Crystals of space group Cmmm: volume per atom, maximum zone-centre phonon frequency without LO shift, maximum atomic spin moment and density

Calculations with PBE in SIESTA gave the volume per atom, maximum zone-centre phonon frequency without LO shift, maximum atomic spin moment and density shown here. The table contains 6 crystals of space group Cmmm.

```
crystal,volume per atom (Å³),"max. phonon at Γ, no LO shift (cm⁻¹)",max. spin moment of an atom (μB),density (g/cm³)
FeIr2Sn3,20.0,217.41,2.33,11.005
Ni3Ag,12.7,300.69,0.59,9.313
MgFeF4,12.2,479.08,3.69,3.556
MnWO4,11.3,673.13,3.95,7.410
TiMnO4,10.1,765.91,2.68,4.580
LiFeH4,7.6,1965.77,1.79,2.424
```

Ranking the crystals by maximum zone-centre phonon frequency without LO shift gives the list by volume per atom read backwards. LiFeH4 has the highest maximum zone-centre phonon frequency without LO shift, with 1965.77 cm⁻¹. FeIr2Sn3 has the lowest, with 217.41 cm⁻¹.